Calculations with PBE in PySCF 2.15.1 gave the ionisation energy, minimum direct gap and electron affinity of 8 films with (110) faces, which are listed in the table. The structures used here had first been relaxed with PBEsol.

```
crystal    crystal structure    film  ionisation energy (eV)  minimum direct gap (eV)  electron affinity (eV)
InP(110)         zinc blende  12.5 Å                     5.2                     1.15                    4.05
AlN(110)         zinc blende   4.6 Å                     5.1                     2.07                    3.44
InAs(110)        zinc blende  10.7 Å                     4.7                     0.69                    4.03
SnS2(110)              I-42d  10.2 Å                     6.5                     1.53                    4.99
CdTe(110)        zinc blende  11.6 Å                     5.2                     1.42                    3.76
ZnS(110)         zinc blende   3.8 Å                     6.1                     2.90                    3.19
HgTe(110)        zinc blende  11.5 Å                     4.5                     0.50                    3.96
ZnSe(110)        zinc blende  10.0 Å                     5.5                     1.92                    3.62
```

In most pairs of crystals, the one with the larger minimum direct gap had the smaller electron affinity. An example that did not follow was SnS2(110) against HgTe(110). The minimum direct gap was 1.53 eV for SnS2(110) and 0.50 eV for HgTe(110), yet the electron affinity of SnS2(110) (4.99 eV) was larger than that of HgTe(110) (3.96 eV). At the two ends of the range of minimum direct gap stood ZnS(110) with 2.90 eV and HgTe(110) with 0.50 eV.